For 8 crystals that contain gallium, the minimum direct gaps were calculated with HSE06 using the unnamed plane-wave code, and the results are collected in the table below. Before these calculations, all structures had been relaxed with r2SCAN. Unlike the other columns, the mean atomic mass requires no calculation, as it is fixed by the formula.

| crystal | structure | mean atomic mass (u) | minimum direct gap (eV) |
|---|---|---|---|
| Sc2AlGaO6 | P-6m2 | 28 | 5.16 |
| GaInO3 | R32 | 47 | 3.51 |
| InGaZnO4 | R3m | 45 | 3.01 |
| NbGaCl6 | R-3 | 47 | 2.03 |
| Ga5InN6 | P3m1 | 46 | 1.99 |
| AlGa3InP5 | R3m | 51 | 1.98 |
| GaIn3P4 | Cm | 67 | 1.48 |
| Ga4SbAs2P | R3m | 73 | 0.45 |

There is a broad tendency for a higher mean atomic mass to go with a smaller minimum direct gap. The tendency does not hold for GaInO3 and Ga5InN6. The mean atomic mass is 47 u for GaInO3 and 46 u for Ga5InN6, while the minimum direct gap is 3.51 eV and 1.99 eV respectively, so the minimum direct gap of GaInO3 is larger. Averaged over the 3 crystals that contain oxygen, the minimum direct gap is 3.89 eV. The remaining crystals average 1.59 eV.